## Maximum atomic spin moment and maximum shift of a host atom in point defects in crystals that contain aluminium

Using VASP 6.6.1 and PBEsol, I worked out the maximum atomic spin moment and maximum shift of a host atom of 9 point defects in crystals that contain aluminium. The results are gathered in the table.

```
crystal    crystal structure                                                                  defect  max. spin moment of an atom (μB)  max. shift of a host atom (Å)
AlCo                    R-3m                                     Al-on-Co antisite, cell of 32 atoms                              0.63                          0.114
MnAlGe                P4/nmm                                            Al vacancy, cell of 23 atoms                              1.91                          0.124
EuAl2            cubic Laves                                     Al-on-Eu antisite, cell of 24 atoms                              6.52                          0.132
AlN                 wurtzite  Al vacancy, −0.5% biaxial strain in the (0001) plane, cell of 35 atoms                              0.41                          0.217
Al2Ga5As7                R3m                              Ga vacancy (site 4 of 5), cell of 41 atoms                              0.12                          0.309
Al5InN6                   Cm                              Al vacancy (site 2 of 5), cell of 23 atoms                              0.45                          0.331
AlAs                   I-4m2     As vacancy, −1% biaxial strain in the (001) plane, cell of 31 atoms                              0.03                          0.415
AlH6ClO4                C2/c                                       Cu interstitial, cell of 49 atoms                              0.23                          0.575
Al3AsPN                 Imm2                                       As interstitial, cell of 31 atoms                              0.21                          1.072
```

The Al-on-Eu antisite in EuAl2 has the largest maximum atomic spin moment here (6.52 μB), while the As vacancy in AlAs sits at the other end with 0.03 μB. Crystals with a larger maximum atomic spin moment mostly turn out to have a smaller maximum shift of a host atom. The Al-on-Eu antisite in EuAl2 and the Al-on-Co antisite in AlCo break the pattern. With 6.52 μB, the Al-on-Eu antisite in EuAl2 has the larger maximum atomic spin moment (against 0.63 μB for the Al-on-Co antisite in AlCo), while its maximum shift of a host atom of 0.132 Å is larger than the 0.114 Å of the Al-on-Co antisite in AlCo. A second exception involves the Cu interstitial in AlH6ClO4 and the Ga vacancy in Al2Ga5As7: the Cu interstitial in AlH6ClO4 has the larger maximum atomic spin moment (0.23 μB against 0.12 μB), yet its maximum shift of a host atom of 0.575 Å is larger than the 0.309 Å of the Ga vacancy in Al2Ga5As7.